The table lists the mean nearest-neighbour distance and surface energy of 9 films that contain nitrogen, which we calculate with MACE-MPA-0 in MACE.

| crystal | crystal structure | film | mean nearest-neighbour distance (Å) | surface energy (J/m²) |
|---|---|---|---|---|
| TiNbCN(11-20) | R3m | 6.1 Å | 2.0498 | 2.5 |
| Hf2CrN3(10-10) | P-3m1 | 11.0 Å | 2.0604 | 2.3 |
| TiN(001) | rock salt | 6.3 Å | 2.0695 | 1.3 |
| Hf2N2O(100) | C2/m | 11.1 Å | 2.0901 | 1.5 |
| ScTiN2(010) | Pmmn | 6.6 Å | 2.1165 | 1.5 |
| Sc3In2N5(010) | Immm | 4.6 Å | 2.2320 | 1.1 |
| AlIn2P2N(11-20) | P3m1 | 7.7 Å | 2.2440 | 0.6 |
| Zr2HfN3(001) | I4/mmm | 6.9 Å | 2.2476 | 1.4 |
| Ba2N(11-20) | R-3m | 11.8 Å | 2.5725 | 0.2 |

We see mean nearest-neighbour distance and surface energy move in opposite directions in most rows: a crystal with a larger mean nearest-neighbour distance usually has a lower surface energy. ScTiN2(010) and TiN(001) go against this tendency: ScTiN2(010) has the larger mean nearest-neighbour distance (2.1165 Å against 2.0695 Å), yet its surface energy is higher, 1.5 J/m² against 1.3 J/m². The tendency fails for Zr2HfN3(001) and Sc3In2N5(010) too. Here Zr2HfN3(001) reaches the larger mean nearest-neighbour distance (2.2476 Å against 2.2320 Å), and yet the surface energy of Zr2HfN3(001) is higher than that of Sc3In2N5(010), at 1.4 J/m² compared with 1.1 J/m².